### Crystals that contain arsenic: maximum zone-centre phonon frequency without LO shift and mean nearest-neighbour distance

This table covers 19 crystals that contain arsenic. Their maximum zone-centre phonon frequency without LO shift and mean nearest-neighbour distance were calculated in SevenNet 0.13.0 at the SevenNet-0 level. Mean atomic masses come from the chemical formulas, not from the calculations.

| crystal | structure | mean atomic mass (u) | max. phonon at Γ, no LO shift (cm⁻¹) | mean nearest-neighbour distance (Å) |
|---|---|---|---|---|
| LiBeAs | P4/nmm | 30.3 | 490.6 | 2.452 |
| ScBAs2 | Amm2 | 51.4 | 773.9 | 2.200 |
| Al3SbAsP | Cm | 51.4 | 376.7 | 2.446 |
| B2SbAs | P3m1 | 54.6 | 637.4 | 2.138 |
| AlIn2AsN2 | P3m1 | 59.9 | 673.2 | 2.144 |
| Al2SbAs | P-4m2 | 62.7 | 315.7 | 2.548 |
| Ti5SnAs6 | C2/m | 67.3 | 259.2 | 2.606 |
| Ga5As4P | Imm2 | 67.9 | 326.6 | 2.447 |
| BaFe2AsP | I4mm | 71.0 | 342.5 | 2.455 |
| Ge3As4 | Fd-3m | 73.9 | 205.9 | 2.573 |
| Al2Ga3Sb4As | Imm2 | 82.5 | 304.4 | 2.638 |
| CaCd2As2 | P-3m1 | 82.9 | 160.2 | 2.814 |
| Ga5Sb4As | Imm2 | 91.1 | 192.4 | 2.615 |
| AlAuAsBr | R3m | 94.7 | 302.9 | 2.431 |
| Cd2AsBr | P3m1 | 94.9 | 197.4 | 2.669 |
| GaInSbAs | R3m | 95.3 | 194.5 | 2.587 |
| AlGa3Bi2As2 | Cm | 100.5 | 313.2 | 2.551 |
| LaAs | rock salt | 106.9 | 116.6 | 3.090 |
| Hf2Ru2AsP | P-6 | 110.8 | 321.7 | 2.532 |

Broadly, a higher maximum zone-centre phonon frequency without LO shift goes with a smaller mean nearest-neighbour distance in this set. Despite a maximum zone-centre phonon frequency without LO shift of 342.5 cm⁻¹, higher than the 302.9 cm⁻¹ of AlAuAsBr, BaFe2AsP has a mean nearest-neighbour distance of 2.455 Å, which is larger than the 2.431 Å of AlAuAsBr.